# Results for crystals that contain aluminium, transverse speed of sound, Young's modulus and band gap

Here are calculated values for 11 crystals that contain aluminium, covering transverse speed of sound, Young's modulus and band gap, obtained with PBE using GPAW 26.7.0. The mean atomic mass column comes straight from the chemical formula rather than from the calculations.

| crystal | structure | transverse speed of sound (km/s) | Young's modulus (GPa) | band gap (eV) | mean atomic mass (u) |
|---|---|---|---|---|---|
| AlGaSe3 | Cc | 2.143 | 47.2 | 1.285 | 67 |
| AlInCu2Se4 | I-4 | 2.188 | 64.5 | 0.199 | 73 |
| Al2Au | antifluorite | 2.259 | 102.0 | 0.000 | 84 |
| Al2GaInSb2As2 | Pm | 2.458 | 71.0 | 0.000 | 79 |
| AlCuSe2 | I-42d | 2.472 | 74.4 | 0.846 | 62 |
| Al3Cu | Cu3Au type | 2.982 | 93.4 | 0.000 | 36 |
| AlRu | CsCl type | 3.670 | 269.9 | 0.000 | 64 |
| YAl2 | cubic Laves | 3.931 | 144.1 | 0.000 | 48 |
| NbAlFe2 | Heusler | 4.159 | 320.3 | 0.292 | 58 |
| Al5AsP4 | I-4 | 4.186 | 114.3 | 1.586 | 33 |
| Al2PN | Pmc2_1 | 4.881 | 166.6 | 0.562 | 25 |

Looking at the Young's modulus, the extremes are NbAlFe2 at 320.3 GPa and AlGaSe3 at 47.2 GPa. On the whole, a higher Young's modulus goes along with a higher transverse speed of sound in this set. One pair that goes against the trend is AlRu and Al5AsP4. The Young's modulus is 269.9 GPa for AlRu and 114.3 GPa for Al5AsP4, while the transverse speed of sound is 3.670 km/s and 4.186 km/s, so the transverse speed of sound of AlRu is lower despite its higher Young's modulus. Splitting the table, the 3 crystals that contain selenium come to a mean Young's modulus of 62.0 GPa, and the others to 160.2 GPa.

With PBE, calculated band gaps usually come out smaller than measured values.